**Substitution energy, maximum atomic spin moment and maximum gap near the Fermi level of point defects in crystals that contain zinc from calculation**

In what follows, 10 point defects in crystals that contain zinc are compared by their substitution energy, maximum atomic spin moment and maximum gap near the Fermi level, all calculated with PBEsol in GPAW.

```
crystal	crystal structure	defect	substitution energy (eV)	max. spin moment of an atom (μB)	max. gap near the Fermi level (eV)
KZn2BCl2O3	R32	S-doped, cell of 36 atoms	3.150	0.422	3.2
MgZnO2	C2/m	P-doped, cell of 32 atoms	6.943	0.174	1.5
Zn3CdSeS3	R3m	Bi-doped, cell of 32 atoms	2.477	0.187	1.4
ZnGa2S4	I-4	Sb-doped, cell of 35 atoms	3.483	0.206	1.3
MgZnGeSnO6	R3	Ag-doped, cell of 40 atoms	6.753	0.431	1.1
CdZnS2	P3m1	Mn-doped, cell of 32 atoms	0.744	4.094	1.0
MgZn2Te3	Imm2	Bi-doped, cell of 30 atoms	2.083	0.219	0.8
Zn4SeS3	P-43m	Fe-doped, cell of 32 atoms	1.632	3.072	0.7
MgZn2O3	P6_3mc	Ni-doped, cell of 36 atoms	2.596	1.532	0.6
Mn3Zn2O8	P6_3mc	Cu-doped, cell of 26 atoms	2.069	2.696	0.3
```

Crystals with a higher substitution energy mostly have a smaller maximum atomic spin moment. An exception appears with Ag-doped MgZnGeSnO6 and Bi-doped Zn3CdSeS3. Although Ag-doped MgZnGeSnO6 has the higher substitution energy (6.753 eV against 2.477 eV), its maximum atomic spin moment of 0.431 μB is larger than the 0.187 μB of Bi-doped Zn3CdSeS3. Another counterexample involves Ni-doped MgZn2O3 and Bi-doped MgZn2Te3. The substitution energy of Ni-doped MgZn2O3 is higher, at 2.596 eV against 2.083 eV for Bi-doped MgZn2Te3, whereas its maximum atomic spin moment, 1.532 μB, is larger than that of Bi-doped MgZn2Te3, 0.219 μB. Although Bi-doped MgZn2Te3 and Cu-doped Mn3Zn2O8 are almost alike in substitution energy, at 2.083 eV and 2.069 eV, their maximum atomic spin moments of 0.219 μB and 2.696 μB are clearly apart. Defect energies refer to neutral defects, with atoms exchanged with the pure elements.